## Mean nearest-neighbour distance and formation energy for crystals that contain antimony

Below are the mean nearest-neighbour distance and formation energy of 10 crystals that contain antimony. These were computed, not measured. We used SevenNet-l3i5+D3(BJ) as run in SevenNet. No calculation was needed for the mean atomic mass. The formula fixed it.

```
crystal         structure  mean atomic mass (u)  mean nearest-neighbour distance (Å)  formation energy (eV/atom)
BiSb3Te6               Cm                133.99                                3.031                     -0.1688
InBi2SbTe4S2           Pm                122.91                                2.870                     -0.3316
Ga2SbAs             P-4m2                 84.03                                2.522                     -0.1796
AlSb          zinc blende                 74.37                                2.667                     -0.0879
Ta6NbSbN8O8            P1                 64.18                                1.949                     -1.6774
Ba2LaSbO6           Fm-3m                 63.13                                2.254                     -2.7247
HgSb2O6             P-31m                 60.01                                2.059                     -1.2292
Li9Bi2Sb             Immm                 50.18                                2.800                     -0.6238
AlSbO4             P3_221                 35.46                                1.784                     -1.9020
Li2SbOF5             P3_1                 27.40                                1.935                     -2.5012
```

A larger mean nearest-neighbour distance generally went with a higher formation energy. This was a tendency, not a strict rule. Compare InBi2SbTe4S2 with AlSb. The mean nearest-neighbour distance of InBi2SbTe4S2 was 2.870 Å, that of AlSb was 2.667 Å. The formation energy came to -0.3316 eV/atom and -0.0879 eV/atom. So the formation energy of InBi2SbTe4S2 was lower, against the tendency.

Of all the crystals, AlSb reached the highest formation energy: -0.0879 eV/atom. Ba2LaSbO6 had the lowest formation energy: -2.7247 eV/atom. The mean formation energy was -2.0069 eV/atom for the 5 crystals that contain oxygen. It was -0.2783 eV/atom for all other crystals.